## Elastic constant C11, density of states near the Fermi level and elastic constant C12 for a set of crystals that contain aluminium

Below, 7 crystals that contain aluminium are listed together with their elastic constant C11, density of states near the Fermi level and elastic constant C12. All values were obtained from calculations with LDA in VASP 6.6.1.

```
crystal	structure	C11 (GPa)	DOS within 0.2 eV of the Fermi level (states/eV per atom)	C12 (GPa)
AlAgGe	half-Heusler	87	0.23	82.60
AlCu3	Fm-3m	168	0.26	162.55
Ti2AlMo	Heusler	226	0.72	141.69
Al6NiRu	P-6m2	208	0.35	167.61
AlRu2Mo	Heusler	386	0.87	232.98
Al2CuIr	Heusler	215	0.35	185.69
AlFe	CsCl type	307	1.08	151.89
```

Values of density of states near the Fermi level extend from 0.23 states/eV per atom, calculated for AlAgGe, up to 1.08 states/eV per atom, calculated for AlFe. As a rule, crystals whose elastic constant C11 is higher also have a higher density of states near the Fermi level. The tendency is not followed by AlRu2Mo and AlFe. Although the elastic constant C11 of AlRu2Mo is higher (386 GPa against 307 GPa), its density of states near the Fermi level is lower than that of AlFe (0.87 states/eV per atom against 1.08 states/eV per atom).